The table lists the density of states near the Fermi level and volume per atom of 8 crystals that contain silicon, calculated with PBE in VASP.

| crystal | structure | DOS within 0.2 eV of the Fermi level (states/eV per atom) | volume per atom (Å³) |
|---|---|---|---|
| Ni6Si2Ge | P-62m | 0.42 | 11.4 |
| Hf2CoRu3Si4 | C222 | 0.45 | 15.0 |
| PrCo2Si2 | I4/mmm | 1.46 | 15.3 |
| Ti3Pd3Si2Ge | P-62m | 0.54 | 15.3 |
| Ti2NiSi6 | Immm | 0.59 | 15.4 |
| ZrTiSiGe | Pmmm | 0.54 | 17.2 |
| Pt4Si3Pb3 | P-6m2 | 0.46 | 22.5 |
| SiGe3Pb2 | P3m1 | 0.16 | 29.3 |

No clear link between the volume per atom and the density of states near the Fermi level appears in these data. The volume per atom barely differs between PrCo2Si2 (15.3 Å³) and Ti2NiSi6 (15.4 Å³), while the density of states near the Fermi level does: 1.46 states/eV per atom against 0.59 states/eV per atom. At 29.3 Å³, the volume per atom of SiGe3Pb2 is the largest in the set, and at 11.4 Å³, that of Ni6Si2Ge is the smallest. Calculations of this kind do not show whether all of these crystals can be made. Some exist only on paper.